### Calculated volume per atom, density of states near the Fermi level and formation energy of crystals of four elements

Calculations with LDA in SIESTA 5.4.2 supplied the volume per atom, density of states near the Fermi level and formation energy of the 13 crystals of four elements shown in the table. Whether all of these crystals can be prepared is not shown by such calculations, and several exist only in theory.

```
crystal              volume per atom (Å³)  DOS within 0.2 eV of the Fermi level (states/eV per atom)  formation energy (eV/atom)
SrLi3AuSb2 (R3m)                   20.877                                                       0.08                       −0.77
Ba2TaBiO6 (P4/mmm)                 15.371                                                       0.09                       −2.82
Al2B2AsN3 (Cm)                     11.424                                                       0.13                       −0.80
AgSbPCl (Amm2)                     20.643                                                       0.20                       −0.23
Ca2Zr2Te3Se3 (Amm2)                29.644                                                       0.20                       −1.19
Al3NiCuIr (P4mm)                   12.274                                                       0.22                       −0.67
TaNbH2S6 (R3)                      15.535                                                       0.25                       −0.74
Ni3PdSi2Ge2 (Pm)                   12.949                                                       0.27                       −0.44
Pd3PtSi3Ge (Pm)                    14.758                                                       0.27                       −0.58
Hf3VAlSi3 (Pm)                     15.827                                                       0.32                       −0.66
NbSbP2Br2 (P-6m2)                  20.855                                                       0.54                       −0.19
ZrTi2NiSi4 (Pmm2)                  14.216                                                       0.65                       −0.54
NbV3SiC3 (Immm)                    10.630                                                       0.65                       −0.07
```

A higher formation energy tends to go with a higher density of states near the Fermi level, although not in every case. Take AgSbPCl and Hf3VAlSi3. The formation energy of AgSbPCl is higher, −0.23 eV/atom against −0.66 eV/atom, but its density of states near the Fermi level, 0.20 states/eV per atom, is lower than that of Hf3VAlSi3, 0.32 states/eV per atom. The 3 crystals that contain niobium have a mean density of states near the Fermi level of 0.48 states/eV per atom. For the others, the mean is 0.24 states/eV per atom.